This table holds calculated values for 11 crystals of space group P6_3/mcm. It gives their formation energy, volume per atom and density. r2SCAN in VASP was used. Note on the mean atomic mass: it is taken from the formula. It was not calculated.

```
crystal,formation energy (eV/atom),volume per atom (Å³),mean atomic mass (u),density (g/cm³)
Hf5Ga3,-0.5161,19.38,138,11.8
Zr5Sn4,-0.6573,22.33,103,7.7
Zr5CuSn3,-0.6001,21.15,97,7.6
Zr5GaSn3,-0.7338,21.45,98,7.6
La5Sn3Cl,-1.2267,31.22,121,6.4
Y5Sn3,-0.8935,28.62,100,5.8
Y5Ge3,-0.9541,25.14,83,5.5
Y5Ga3,-0.6047,26.39,82,5.1
Sc5Ga3,-0.6059,21.06,54,4.3
Li2Se3C,-0.4047,18.84,44,3.9
Li2CS3,-0.6429,15.96,20,2.1
```

The largest value of the formation energy is -0.4047 eV/atom, for Li2Se3C. The smallest is -1.2267 eV/atom, for La5Sn3Cl. The formation energy and the volume per atom tend to move in opposite directions. A higher formation energy mostly goes with a smaller volume per atom. The tendency does not hold for Zr5CuSn3 and Li2CS3. The formation energy of Zr5CuSn3 is higher (-0.6001 eV/atom, against -0.6429 eV/atom for Li2CS3). Its volume per atom is larger (21.15 Å³, against 15.96 Å³). The 5 crystals that contain tin have a mean formation energy of -0.8223 eV/atom. The others have a mean of -0.6214 eV/atom.